## A table of volume per atom and density for crystals that contain molybdenum

Take 13 crystals that contain molybdenum. Their volume per atom and density were worked out with r2SCAN+D3(BJ) in VASP 6.6.1, and that is what the table shows. We didn't calculate the mean atomic mass. You can read it off the chemical formula.

| crystal | mean atomic mass (u) | volume per atom (Å³) | density (g/cm³) |
|---|---|---|---|
| Mo4TeSe4S3 (Cm) | 77 | 20.1 | 6.4 |
| WMo3Se2S6 (Pmm2) | 68 | 18.6 | 6.1 |
| VWMo2Te8 (Pm) | 121 | 25.0 | 8.0 |
| Pt3MoTe2Se6 (Pmm2) | 118 | 22.0 | 8.9 |
| TaMoS4 (C2/m) | 68 | 18.7 | 6.0 |
| ZrHfMo4O16 (C2/m) | 41 | 14.4 | 4.8 |
| WMoSeS3 (P3m1) | 76 | 18.5 | 6.8 |
| WMoSe3S (P3m1) | 91 | 19.8 | 7.7 |
| Nb2WMoS8 (P3m1) | 60 | 18.6 | 5.4 |
| W2Mo2Se3S5 (P3m1) | 80 | 18.8 | 7.0 |
| Mo2TeS3 (Cm) | 69 | 19.9 | 5.8 |
| ReMo3Se4S4 (Pm) | 77 | 19.1 | 6.6 |
| Ta3MoTe2Se6 (Pmm2) | 114 | 23.2 | 8.2 |

Pt3MoTe2Se6 comes out with the highest density in the table, 8.9 g/cm³, while ZrHfMo4O16 has the lowest, 4.8 g/cm³. The mean atomic mass and the density go the same way on the whole, in that the higher the one, the higher the other, as a rule rather than without fail. The tendency does not hold for every pair. Mo4TeSe4S3 has the higher mean atomic mass (77 u against 76 u for WMoSeS3), yet its density of 6.4 g/cm³ is lower than that of WMoSeS3, at 6.8 g/cm³. Mo4TeSe4S3 is less dense than WMoSeS3 even though its atoms are heavier, and the reason is that they take up more room, with a volume per atom of 20.1 Å³ against 18.5 Å³.